### Crystals that contain tantalum: calculated density, density of states near the Fermi level and volume per atom

We calculated the density, density of states near the Fermi level and volume per atom of 17 crystals that contain tantalum with PBEsol in VASP. The table gives the values. The mean atomic mass was derived from the formula of each crystal rather than calculated.

```
crystal     structure  density (g/cm³)  DOS within 0.2 eV of the Fermi level (states/eV per atom)  mean atomic mass (u)  volume per atom (Å³)
Ta4C3            R-3m            14.84                                                        0.3                108.55                  12.1
Ta3W3C2N           P3            16.30                                                        0.4                125.82                  12.8
TiTa2Mo2C5     I4/mmm            10.52                                                        0.4                 66.17                  10.4
TaNbCN         P4/mmm            11.60                                                        0.4                 74.97                  10.7
Hf2Ta3N5         Amm2            14.62                                                        0.5                 96.99                  11.0
TaWAs4           Cmmm            11.44                                                        0.5                110.75                  16.1
TaPd3        P6_3/mmc            13.88                                                        0.5                125.05                  15.0
TaNi3        P6_3/mmc            12.48                                                        0.5                 89.26                  11.9
ScTaNO          P-6m2             9.89                                                        0.5                 63.98                  10.7
TaNb3C2N2        Pmm2             9.70                                                        0.5                 63.96                  10.9
Ta2NbC3           P-6            11.40                                                        0.6                 81.81                  11.9
Ta5VC4          P-3m1            13.22                                                        0.6                100.37                  12.6
TaV3Si3Ge        Pmm2             7.44                                                        0.6                 61.33                  13.7
TiTaCN           P3m1            10.04                                                        0.7                 63.71                  10.5
TaNbMo4         F-43m            10.90                                                        1.2                109.61                  16.7
Ta2Nb       CdI2 type            14.29                                                        1.3                151.60                  17.6
Ta6CuAu          Pm-3            16.58                                                        1.4                168.28                  16.9
```

The volume per atom ranged from 10.4 Å³ for TiTa2Mo2C5 to 17.6 Å³ for Ta2Nb, so these two crystals had the smallest and the largest volume per atom in the set. Crystals with a larger volume per atom mostly had a higher mean atomic mass as well. The tendency did not hold for TaV3Si3Ge and Hf2Ta3N5. Although the volume per atom of TaV3Si3Ge was larger (13.7 Å³, compared with 11.0 Å³), its mean atomic mass came out lower (61.33 u, compared with 96.99 u). Splitting the table gave a mean volume per atom of 11.1 Å³ for the 6 crystals that contain nitrogen and of 14.1 Å³ for the rest. TaNbMo4 and Ta6CuAu had nearly the same volume per atom (16.7 Å³ and 16.9 Å³) but a clearly different mean atomic mass: 109.61 u against 168.28 u.